Comparing maximum atomic spin moment and distance to the site's neighbours across point defects in crystals that contain platinum

Below, the table shows the maximum atomic spin moment and distance to the site's neighbours of 14 point defects in crystals that contain platinum, as we calculate them with PBEsol in the unnamed code.

```json
[
  {"crystal": "Ti2GaPt2Sb", "crystal structure": "I-42d", "defect": "V-doped, cell of 24 atoms", "max. spin moment of an atom (μB)": 1.13, "mean distance to neighbours (Å)": 2.8526},
  {"crystal": "MnPt3", "crystal structure": "Cu3Au type", "defect": "Fe-doped, cell of 32 atoms", "max. spin moment of an atom (μB)": 3.81, "mean distance to neighbours (Å)": 2.7247},
  {"crystal": "PdPt2", "crystal structure": "I4/mmm", "defect": "Co-doped, cell of 27 atoms", "max. spin moment of an atom (μB)": 2.17, "mean distance to neighbours (Å)": 2.7180},
  {"crystal": "Ni3Pt4", "crystal structure": "Cm", "defect": "8.33% Ag", "max. spin moment of an atom (μB)": 0.78, "mean distance to neighbours (Å)": 2.7026},
  {"crystal": "TiPt3", "crystal structure": "Cu3Au type", "defect": "Fe-doped, cell of 32 atoms", "max. spin moment of an atom (μB)": 1.59, "mean distance to neighbours (Å)": 2.7005},
  {"crystal": "FePt3", "crystal structure": "P4/mmm", "defect": "Co-doped, cell of 32 atoms", "max. spin moment of an atom (μB)": 3.30, "mean distance to neighbours (Å)": 2.6742},
  {"crystal": "K2PtCl4", "crystal structure": "P4/mmm", "defect": "Sb-doped, cell of 28 atoms", "max. spin moment of an atom (μB)": 0.27, "mean distance to neighbours (Å)": 2.6381},
  {"crystal": "FeNi2Pt", "crystal structure": "Cmmm", "defect": "12.5% Pd", "max. spin moment of an atom (μB)": 2.94, "mean distance to neighbours (Å)": 2.6293},
  {"crystal": "Co3Ni3Pt2", "crystal structure": "Pmmm", "defect": "Mn-doped, cell of 32 atoms", "max. spin moment of an atom (μB)": 3.23, "mean distance to neighbours (Å)": 2.5794},
  {"crystal": "Ni3Pt", "crystal structure": "Cmmm", "defect": "8.33% Cu", "max. spin moment of an atom (μB)": 0.76, "mean distance to neighbours (Å)": 2.5678},
  {"crystal": "Cu3Pt", "crystal structure": "Cu3Au type", "defect": "11.1% Fe", "max. spin moment of an atom (μB)": 2.95, "mean distance to neighbours (Å)": 2.5583},
  {"crystal": "MnPt5P", "crystal structure": "P4/mmm", "defect": "Au-doped, cell of 28 atoms", "max. spin moment of an atom (μB)": 3.98, "mean distance to neighbours (Å)": 2.5501},
  {"crystal": "MnNi9Pt2", "crystal structure": "Cmmm", "defect": "Co-doped, cell of 24 atoms", "max. spin moment of an atom (μB)": 3.11, "mean distance to neighbours (Å)": 2.4773},
  {"crystal": "Fe3Ni8Pt", "crystal structure": "Pmmm", "defect": "3.12% Co", "max. spin moment of an atom (μB)": 2.89, "mean distance to neighbours (Å)": 2.4748}
]
```

V-doped Ti2GaPt2Sb has the largest distance to the site's neighbours in the table (2.8526 Å), and Fe3Ni8Pt with 3.12% Co has the smallest distance to the site's neighbours (2.4748 Å). In this table, the maximum atomic spin moment and the distance to the site's neighbours show no clear relation. The 6 crystals that contain nickel have a mean distance to the site's neighbours of 2.5719 Å, while the others average 2.6771 Å.